Crystals that contain indium and their calculated volume per atom and density

This table reports calculated volume per atom and density for 7 crystals that contain indium. The calculations used HSE06 in the unnamed code. Unlike the other quantities, the mean atomic mass is obtained from the formula rather than from the calculations.

| crystal | structure | volume per atom (Å³) | density (g/cm³) | mean atomic mass (u) |
|---|---|---|---|---|
| InP | zinc blende | 25.70 | 4.711 | 72.90 |
| AlIn | P6/mmm | 22.63 | 5.203 | 70.90 |
| InAs | wurtzite | 28.53 | 5.522 | 94.87 |
| Al2InAs3 | Imm2 | 24.55 | 4.436 | 65.59 |
| InSb | zinc blende | 35.27 | 5.569 | 118.29 |
| In2BiSb | P-4m2 | 36.88 | 6.307 | 140.09 |
| InAs | zinc blende | 28.48 | 5.532 | 94.87 |

A higher mean atomic mass generally goes with a larger volume per atom in this set. AlIn and Al2InAs3 depart from this tendency. AlIn has the higher mean atomic mass (70.90 u against 65.59 u), yet its volume per atom (22.63 Å³) is smaller than that of Al2InAs3 (24.55 Å³). The volume per atom increases monotonically along InP 25.70 Å³, InAs (zinc blende) 28.48 Å³, InSb 35.27 Å³, a series in which a single element is replaced by the next one down its group. The smallest volume per atom in the table is that of AlIn (22.63 Å³), and the largest volume per atom is that of In2BiSb (36.88 Å³).